With PBEsol in Quantum ESPRESSO, the density and mean nearest-neighbour distance were calculated for 17 crystals that contain silicon. The table collects the results. Mean atomic masses are derived from the formulas and do not come from the calculations.

| crystal | structure | mean atomic mass (u) | density (g/cm³) | mean nearest-neighbour distance (Å) |
|---|---|---|---|---|
| Ta5Si3 | I4/mcm | 123.63 | 13.164 | 2.549 |
| ZrIrSi2 | Pmc2_1 | 84.90 | 8.922 | 2.521 |
| Hf2Si2PCl | P4mm | 79.93 | 8.017 | 2.606 |
| Mo4SiGe7 | Pm | 76.69 | 8.357 | 2.563 |
| HfTiNi2Si2 | P-4m2 | 66.65 | 7.430 | 2.427 |
| HfSiC2 | R3m | 57.65 | 7.376 | 1.963 |
| Hf2SiSnO8 | I-4m2 | 52.65 | 7.338 | 1.839 |
| SiGe | Pmm2 | 50.36 | 3.936 | 2.377 |
| Cr3MoSi4 | R3 | 45.53 | 6.092 | 2.324 |
| Co3Ru2Si10 | R-3m | 43.99 | 5.461 | 2.324 |
| CdSiN2 | R3m | 42.13 | 5.782 | 1.831 |
| LaNbSi2O8 | I-4m2 | 34.66 | 4.875 | 1.744 |
| Ni4SiGeO8 | F-43m | 33.11 | 5.764 | 1.812 |
| CaZnSi2O6 | C2/c | 25.76 | 3.859 | 1.735 |
| Si3C | Cm | 24.07 | 2.679 | 1.955 |
| Si3GeO8 | Immm | 23.74 | 4.779 | 1.779 |
| SiO2 | Cmcm | 20.03 | 1.870 | 1.608 |

On the whole, mean atomic mass follows density: where the density is higher, the mean atomic mass tends to be higher. For Ni4SiGeO8 and SiGe the tendency is reversed: density 5.764 g/cm³ against 3.936 g/cm³, mean atomic mass 33.11 u against 50.36 u, so Ni4SiGeO8 has the higher density but the lower mean atomic mass.

For SiGe, the heavier atoms are outweighed by a larger volume per atom: 21.24 Å³ against 9.54 Å³ for Ni4SiGeO8. This is why SiGe is the less dense of the two. Of all entries, Ta5Si3 has the highest density (13.164 g/cm³) and SiO2 the lowest (1.870 g/cm³).